The table lists the band gaps of 8 crystals that contain bromine, calculated with LDA in Elk. Structural relaxation was carried out beforehand with PBE. Mean atomic masses were computed from the formula of each crystal and are not results of the calculations.

| crystal | structure | mean atomic mass (u) | band gap (eV) |
|---|---|---|---|
| TlBr | rock salt | 142 | 2.1 |
| Cs2IBr | R-3m | 118 | 3.5 |
| Rb2IBr | P4/mmm | 94 | 2.9 |
| Ba3CaBr8 | Pm-3m | 91 | 3.6 |
| Mg2AsBr | R3m | 51 | 0.0 |
| RbBr | rock salt | 83 | 3.8 |
| CsBr | rock salt | 106 | 3.9 |
| KBr | rock salt | 60 | 3.9 |

The band gap and the mean atomic mass show no systematic relation here. In the series KBr 3.9 eV, RbBr 3.8 eV, CsBr 3.9 eV, one element is replaced by the next member down its group, and the band gap does not change monotonically.